Computed minimum direct gap, ionisation energy and electron affinity of sheets that contain selenium

The table lists minimum direct gap, ionisation energy and electron affinity for 7 sheets that contain selenium. All values were calculated with HSE06@PBE in GPAW 26.7.0. The structures used here come from an earlier relaxation with r2SCAN+D3(BJ).

```json
[
  {"crystal": "Hf3SeS5", "form": "3 layers", "minimum direct gap (eV)": 2.5, "ionisation energy (eV)": 6.7, "electron affinity (eV)": 4.752},
  {"crystal": "SnSe2", "form": "parallel, Se over Se", "minimum direct gap (eV)": 1.7, "ionisation energy (eV)": 6.4, "electron affinity (eV)": 5.063},
  {"crystal": "ZrHf4Se10", "form": "2 layers", "minimum direct gap (eV)": 1.8, "ionisation energy (eV)": 6.0, "electron affinity (eV)": 4.655},
  {"crystal": "HfSe2", "form": "4 layers", "minimum direct gap (eV)": 2.4, "ionisation energy (eV)": 6.0, "electron affinity (eV)": 4.675},
  {"crystal": "In2Se3", "form": "2 layers", "minimum direct gap (eV)": 1.5, "ionisation energy (eV)": 5.9, "electron affinity (eV)": 4.354},
  {"crystal": "AgSbP2Se6", "form": "2 layers", "minimum direct gap (eV)": 2.1, "ionisation energy (eV)": 5.7, "electron affinity (eV)": 3.832},
  {"crystal": "MoSe2", "form": "5 layers", "minimum direct gap (eV)": 1.9, "ionisation energy (eV)": 5.1, "electron affinity (eV)": 3.725}
]
```

The minimum direct gap ranges from 1.5 eV for In2Se3 to 2.5 eV for Hf3SeS5. Across this table, knowing the ionisation energy of a crystal says little about its minimum direct gap. Split the table by whether the crystals contain hafnium. The 3 that do have a mean minimum direct gap of 2.2 eV. The others have a mean of 1.8 eV.